This section collects band gaps for 16 crystals that contain hafnium. The values are results of rSCAN calculations carried out with GPAW. Before these calculations, all structures were relaxed with PBEsol. Only the mean atomic mass is not a calculated quantity here. It is fixed by the formula.

| crystal | structure | band gap (eV) | mean atomic mass (u) |
|---|---|---|---|
| CaHfAg2Sn4 | P4/mmm | 0.00 | 113.6 |
| HfTiNi2Si2 | P-4m2 | 0.87 | 66.7 |
| HfSi5N8 | F-43m | 3.79 | 30.8 |
| HfSnS4 | P-4m2 | 0.00 | 70.9 |
| ZrHf3Si8 | C222 | 0.00 | 70.9 |
| HfTaC2 | P4/mmm | 0.00 | 95.9 |
| Hf3Ti3Al2Pt | Amm2 | 0.00 | 103.1 |
| ZrHf2TiO8 | I-42m | 3.81 | 52.0 |
| BaSrHfTiO6 | I-4 | 3.03 | 54.7 |
| SrHfO3 | R3m | 4.42 | 62.8 |
| HfTiPb2O6 | P4mm | 2.79 | 73.7 |
| Hf3TiNi4Si4 | P-43m | 0.86 | 77.5 |
| KScHf2O6 | I-42m | 3.64 | 53.7 |
| HfO2 | Pca2_1 | 4.94 | 70.2 |
| Cs4HfGeCl12 | R-3m | 2.95 | 67.1 |
| Hf3VO8 | Pmmm | 0.00 | 59.5 |

Although ZrHf3Si8 and HfO2 are very close in mean atomic mass, at 70.9 u and 70.2 u, their values of the band gap, 0.00 eV and 4.94 eV, are clearly apart. The mean atomic mass and the band gap tend to move in opposite directions: a higher mean atomic mass usually comes with a smaller band gap.

Not every pair follows the rule. For HfTiPb2O6 the mean atomic mass is 73.7 u and for Hf3VO8 it is 59.5 u, yet the band gap of HfTiPb2O6 (2.79 eV) is larger than that of Hf3VO8 (0.00 eV). If the table is split into the 7 crystals that contain oxygen and the remainder, the mean band gap is 3.23 eV in the first group and 0.94 eV in the second.

The results here do not indicate whether every crystal listed can be made. Several may exist only on paper.